### Density, band gap and mean nearest-neighbour distance for crystals of space group R-3

Calculated density, band gap and mean nearest-neighbour distance of 11 crystals of space group R-3 are given below. Method: PBE. Program: CP2K 2026.2.

| crystal | density (g/cm³) | band gap (eV) | mean nearest-neighbour distance (Å) |
|---|---|---|---|
| SnPb6Se7 | 7.641 | 0.3 | 3.079 |
| SnPb6Te7 | 7.612 | 0.7 | 3.256 |
| LiTaF3 | 7.367 | 0.3 | 1.985 |
| SnPb6S7 | 7.001 | 0.3 | 2.977 |
| NbBiH2O6 | 6.675 | 0.7 | 1.576 |
| CdTiO3 | 5.628 | 2.9 | 1.964 |
| TiHgB2O6 | 5.583 | 2.0 | 1.553 |
| InTlF6 | 5.395 | 2.5 | 2.131 |
| NaNbO3 | 4.037 | 4.0 | 2.006 |
| YScB2O6 | 3.739 | 4.5 | 1.558 |
| Na6InAuS4 | 3.095 | 1.0 | 2.639 |

In most cases, the higher the density, the smaller the band gap. CdTiO3 and Na6InAuS4 depart from this. The density of CdTiO3 is higher (5.628 g/cm³ against 3.095 g/cm³), but its band gap is larger (2.9 eV against 1.0 eV).

Compared with SnPb6S7, SnPb6Te7 too has the higher density (7.612 g/cm³ against 7.001 g/cm³) but a band gap that is larger (0.7 eV against 0.3 eV). Crystals that contain lead (3 of them) average 7.418 g/cm³ in density. The remaining crystals average 5.190 g/cm³. Of the crystals listed, SnPb6Se7 has the highest density and Na6InAuS4 the lowest.